Computed formation energy, density and mean nearest-neighbour distance of crystals of three elements

Listed are 7 crystals of three elements with their formation energy, density and mean nearest-neighbour distance, as calculated in MACE with MACE-MPA-0. Mean atomic masses were taken from the formulas and were not a result of the calculations.

| crystal | structure | formation energy (eV/atom) | density (g/cm³) | mean nearest-neighbour distance (Å) | mean atomic mass (u) |
|---|---|---|---|---|---|
| Zr2Ti3N5 | I4/mmm | -1.697 | 6.1 | 2.140 | 40 |
| Al3BAs4 | P-43m | -0.236 | 3.9 | 2.281 | 49 |
| HfSnO4 | P2_1/c | -2.734 | 7.9 | 2.087 | 60 |
| Zr3MoSi4 | Pm | -0.743 | 6.0 | 2.556 | 60 |
| SrAg2As2 | I4/mmm | -0.472 | 6.6 | 2.812 | 91 |
| PdPtSe4 | Pca2_1 | -0.250 | 8.5 | 2.535 | 103 |
| GaAgTe2 | R-3m | -0.166 | 7.1 | 2.925 | 108 |

On the whole, a larger mean nearest-neighbour distance went with a higher mean atomic mass in this table. Al3BAs4 and HfSnO4 did not fit the tendency. Al3BAs4 had the larger mean nearest-neighbour distance, 2.281 Å against 2.087 Å, and still the lower mean atomic mass, 49 u against 60 u.